Results for crystals of space group R3: band gaps

The values in the table come from revPBE calculations in SIESTA 5.4.2 and give the band gaps of 11 crystals of space group R3. Before these calculations, the crystal structures are relaxed with PBE. We take the mean atomic mass directly from the formula rather than from the calculations.

| crystal | mean atomic mass (u) | band gap (eV) |
|---|---|---|
| Al3InO6 | 29.2 | 3.58 |
| TiMn2BiO6 | 46.3 | 0.00 |
| TiV2RuO6 | 34.7 | 0.00 |
| ScAl3O6 | 22.2 | 5.12 |
| YMnO3 | 38.4 | 0.55 |
| MnFeBi2O6 | 62.5 | 0.00 |
| NaLiTaNbO6 | 40.0 | 3.19 |
| Sc2MnFeO6 | 29.7 | 0.00 |
| ScAlGa2O6 | 30.7 | 3.87 |
| TiRu2BiO6 | 55.5 | 0.00 |
| NaLiNb2O6 | 31.2 | 3.20 |

Crystals with a higher mean atomic mass tend to have a smaller band gap, though the relation is not strict. Compared with Sc2MnFeO6, NaLiTaNbO6 has a higher mean atomic mass, 40.0 u against 29.7 u, but a band gap that is larger, 3.19 eV against 0.00 eV. A close match in mean atomic mass, 29.2 u for Al3InO6 and 29.7 u for Sc2MnFeO6, comes here with a clear gap in band gap, 3.58 eV against 0.00 eV.

The calculations do not establish that all of these crystals can be made. Several of them exist only in theory.